Mean nearest-neighbour distance and minimum direct gap for a set of sheets that contain selenium

Calculations with vdW-DF-C09 in SIESTA 5.4.2 gave the mean nearest-neighbour distance and minimum direct gap of 7 sheets that contain selenium, which are listed in the table.

| crystal | form | mean nearest-neighbour distance (Å) | minimum direct gap (eV) |
|---|---|---|---|
| GeSe | single layer | 2.56 | 1.17 |
| BiSbSe3 | single layer | 2.88 | 1.16 |
| GeBi2Te2Se2 | single layer | 2.93 | 0.88 |
| PtSe2 | 2 layers | 2.54 | 0.88 |
| InSbTe2Se | single layer | 2.94 | 0.69 |
| ZrHf2Se6 | single layer | 2.67 | 0.60 |
| TiSeS | single layer | 2.45 | 0.42 |

The minimum direct gap ranged from 0.42 eV for TiSeS to 1.17 eV for GeSe. The minimum direct gap and the mean nearest-neighbour distance showed no clear relation in this table.